Minimum optical phonon frequency, Young's modulus and heat capacity at 300 K calculated for crystals of space group Cmcm

The following table contains minimum optical phonon frequency, Young's modulus and heat capacity at 300 K for 11 crystals of space group Cmcm. The values were calculated with VASP 6.6.1 at the PBEsol level.

| crystal | min. optical phonon at Γ (cm⁻¹) | Young's modulus (GPa) | isobaric heat capacity at 300 K (J/(K·mol of atoms)) |
|---|---|---|---|
| HfPt | 89.20 | 168 | 25 |
| InI | 22.73 | 28 | 27 |
| SrPd | 82.32 | 54 | 25 |
| KAuSe | 11.30 | 18 | 25 |
| ZrPt | 90.19 | 159 | 25 |
| LaPt | 60.25 | 68 | 25 |
| HfSi | 118.09 | 246 | 22 |
| K2AuSb | 31.95 | 23 | 26 |
| AlWB | 132.68 | 381 | 20 |
| InCl | 24.30 | 22 | 26 |
| CaGe | 93.21 | 89 | 25 |

The minimum optical phonon frequency ranges from 11.30 cm⁻¹ for KAuSe to 132.68 cm⁻¹ for AlWB. Crystals with a higher minimum optical phonon frequency tend to have a higher Young's modulus as well. This tendency is not followed by CaGe and HfPt. Although CaGe has the higher minimum optical phonon frequency (93.21 cm⁻¹ against 89.20 cm⁻¹), its Young's modulus is lower (89 GPa against 168 GPa).